Table 1 gives calculated values of mean nearest-neighbour distance, Poisson's ratio, formation energy and Debye temperature for 9 crystals of space group Pmc2_1. The calculations used SevenNet-l3i5 and were run in SevenNet.

| crystal | mean nearest-neighbour distance (Å) | Poisson's ratio | formation energy (eV/atom) | elastic Debye temperature (K) |
|---|---|---|---|---|
| NiPdSn2 | 2.624 | 0.410 | -0.3636 | 175 |
| Pd4SiGe | 2.458 | 0.425 | -0.6087 | 217 |
| ZnCdO2 | 2.059 | 0.390 | -1.2132 | 291 |
| YGaN2 | 2.048 | 0.387 | -0.9195 | 340 |
| Ni3IrSi4 | 2.320 | 0.369 | -0.5592 | 363 |
| Ni2SiGe | 2.321 | 0.363 | -0.4047 | 379 |
| Ru2SiP | 2.353 | 0.280 | -0.6027 | 389 |
| MgZnO2 | 1.992 | 0.344 | -2.0387 | 462 |
| ZrTiSi2 | 2.556 | 0.274 | -0.8266 | 512 |

The formation energy ranges from -2.0387 eV/atom for MgZnO2 to -0.3636 eV/atom for NiPdSn2. Where the mean nearest-neighbour distance is larger, the formation energy is usually higher as well. ZrTiSi2 runs against this tendency when compared with Ni3IrSi4. Its mean nearest-neighbour distance is larger, with 2.556 Å as opposed to 2.320 Å. Its formation energy, however, is lower, with -0.8266 eV/atom as opposed to -0.5592 eV/atom. Averaged over the 3 crystals that contain nickel, the formation energy is -0.4425 eV/atom. For the rest of the table the mean is -1.0349 eV/atom.